**A look at formation energy, maximum atomic spin moment and degree of spin polarisation near the Fermi level in crystals that contain silicon**

For 9 crystals that contain silicon, we calculated the formation energy, maximum atomic spin moment and degree of spin polarisation near the Fermi level with PBE, using CP2K 2026.2, and gathered the results in the table.

```
crystal,structure,formation energy (eV/atom),max. spin moment of an atom (μB),degree of spin polarisation (%)
MnAuSi,half-Heusler,-0.0643,4.21,84.2
FeRu2Si,Heusler,-0.3587,3.13,68.5
FeAuSi2,Pmn2_1,-0.0811,1.21,63.4
Co2Si,antifluorite,-0.1310,0.40,52.2
CoNiSi2,Pmm2,-0.4033,0.40,30.8
CoRuSi2,P2_1,-0.5152,0.81,17.6
HfV3Si3Ge,Pm,-0.3930,1.01,15.7
Ti3Co3Si2Ge,P-62m,-0.6713,0.05,1.6
MnMoSi2,P2_1,-0.3478,2.21,1.6
```

There is a clear tendency here for a higher formation energy to come with a higher degree of spin polarisation near the Fermi level. Compare MnMoSi2 with CoNiSi2. MnMoSi2 has a higher formation energy, -0.3478 eV/atom against -0.4033 eV/atom, and still its degree of spin polarisation near the Fermi level, at 1.6 %, is lower than that of CoNiSi2, at 30.8 %. The comparison of Co2Si with FeRu2Si also goes against the trend. The formation energy of Co2Si is higher (-0.1310 eV/atom versus -0.3587 eV/atom), while its degree of spin polarisation near the Fermi level (52.2 %) is lower than that of FeRu2Si (68.5 %).